Below are the surface energy, density of states near the Fermi level and work function for 11 films with (001) faces. I obtained every value from LDA calculations run in GPAW.

| crystal | crystal structure | film | surface energy (J/m²) | DOS within 0.2 eV of the Fermi level (states/eV per atom) | work function (eV) |
|---|---|---|---|---|---|
| CuSe2(001) | Pa-3 | 12.0 Å | 0.36 | 0.6 | 5.17 |
| MgAg2(001) | Immm | 17.7 Å | 1.42 | 0.3 | 4.52 |
| HfGe2(001) | Cmcm | 5.6 Å | 1.64 | 0.5 | 4.51 |
| SiC(001) | rock salt | 4.1 Å | 1.81 | 0.5 | 4.87 |
| TiSi2(001) | Cmcm | 7.1 Å | 1.96 | 0.5 | 4.66 |
| NiSi(001) | Pnma | 13.7 Å | 2.23 | 0.4 | 4.64 |
| PtMo(001) | Pmma | 4.9 Å | 2.52 | 0.8 | 5.43 |
| MnSi(001) | P2_13 | 4.4 Å | 2.71 | 0.7 | 4.66 |
| Ta3Nb2(001) | C2/m | 10.3 Å | 2.75 | 1.2 | 3.97 |
| TiSi(001) | Pnma | 9.9 Å | 2.83 | 0.8 | 4.31 |
| W(001) | bcc | 7.9 Å | 4.46 | 1.2 | 4.44 |

The surface energy of MnSi(001), 2.71 J/m², is close to that of Ta3Nb2(001), 2.75 J/m². The density of states near the Fermi level is not, since I get 0.7 states/eV per atom and 1.2 states/eV per atom. I see a general tendency for a higher surface energy to go with a higher density of states near the Fermi level. The trend does not hold for NiSi(001) and CuSe2(001). Although the surface energy of NiSi(001) is higher (2.23 J/m² compared with 0.36 J/m²), its density of states near the Fermi level of 0.4 states/eV per atom is lower than the 0.6 states/eV per atom of CuSe2(001).